Computed density of states near the Fermi level and Fermi velocity for crystals that contain zirconium

The table lists the density of states near the Fermi level and Fermi velocity of 18 crystals that contain zirconium, calculated with PBE in Elk. The calculations were performed on structures relaxed beforehand with PBEsol. No calculation is needed for the mean atomic mass, which follows from the composition given by the formula.

| crystal | DOS within 0.2 eV of the Fermi level (states/eV per atom) | mean Fermi velocity (×10⁵ m/s) | mean atomic mass (u) |
|---|---|---|---|
| ZrW (Cmmm) | 1.188 | 5.25 | 137.5 |
| Zr2Cd (I4/mmm) | 0.790 | 3.60 | 98.3 |
| ZrNb (Cmmm) | 1.711 | 4.23 | 92.1 |
| ZrNb (P2_1/m) | 1.456 | 3.18 | 92.1 |
| ZrAs (rock salt) | 0.504 | 7.23 | 83.1 |
| ZrWN2 (R-3m) | 0.454 | 6.32 | 75.8 |
| ZrTaCN (P4/mmm) | 0.317 | 8.90 | 74.5 |
| ZrHfN2 (R-3m) | 0.311 | 8.63 | 74.4 |
| ZrHfCN (P3m1) | 0.310 | 5.17 | 73.9 |
| ZrMoP2 (Imm2) | 0.283 | 2.65 | 62.3 |
| ZrP (rock salt) | 0.459 | 7.84 | 61.1 |
| ZrNbSi2 (R-3m) | 0.550 | 3.83 | 60.1 |
| ZrTiSiGe (Pmmm) | 0.520 | 4.04 | 60.0 |
| ZrNbN2 (P-6m2) | 0.380 | 4.28 | 53.0 |
| ZrN (rock salt) | 0.331 | 10.21 | 52.6 |
| ZrNbCN (P4/mmm) | 0.358 | 7.88 | 52.5 |
| ZrC (rock salt) | 0.151 | 5.60 | 51.6 |
| ZrTiN2 (P-6m2) | 0.274 | 4.25 | 41.8 |

Density of states near the Fermi level and mean atomic mass are positively correlated in this set: crystals whose density of states near the Fermi level is higher mostly have a higher mean atomic mass. One exception concerns ZrTiSiGe and ZrTaCN. The density of states near the Fermi level is higher for ZrTiSiGe (0.520 states/eV per atom) than for ZrTaCN (0.317 states/eV per atom), whereas the mean atomic mass is lower for ZrTiSiGe (60.0 u) than for ZrTaCN (74.5 u).